What you see in the table are the volume per atom and formation energy of 11 crystals of four elements, calculated with SevenNet-l3i5 using SevenNet.

| crystal | structure | volume per atom (Å³) | formation energy (eV/atom) |
|---|---|---|---|
| ScAlGaN3 | Imm2 | 10.04 | -1.026 |
| Bi4TeSeO4 | Cmmm | 19.98 | -0.942 |
| CaCuPbO4 | I4mm | 12.69 | -1.267 |
| MgZn8SnO10 | P-4 | 13.01 | -1.477 |
| Co2ReWP2 | Pmn2_1 | 12.12 | -0.454 |
| CsK3Ag4F12 | P422 | 17.26 | -1.910 |
| Ba2Sr2CaO5 | Cm | 18.80 | -2.621 |
| Ge6TeSe2S3 | P4/mmm | 22.42 | -0.139 |
| Ta2W3C2N3 | Pm | 10.67 | -0.460 |
| Y2ZrPbO6 | I-42m | 15.09 | -2.669 |
| LiAgSnN2 | P-4m2 | 14.49 | 0.280 |

The formation energy spans from -2.669 eV/atom for Y2ZrPbO6 up to 0.280 eV/atom for LiAgSnN2. The formation energy and the volume per atom seem unrelated for these crystals, at least in any way the table makes clear. The 5 crystals that contain oxygen have a mean formation energy of -1.795 eV/atom. For the rest, the mean is -0.618 eV/atom.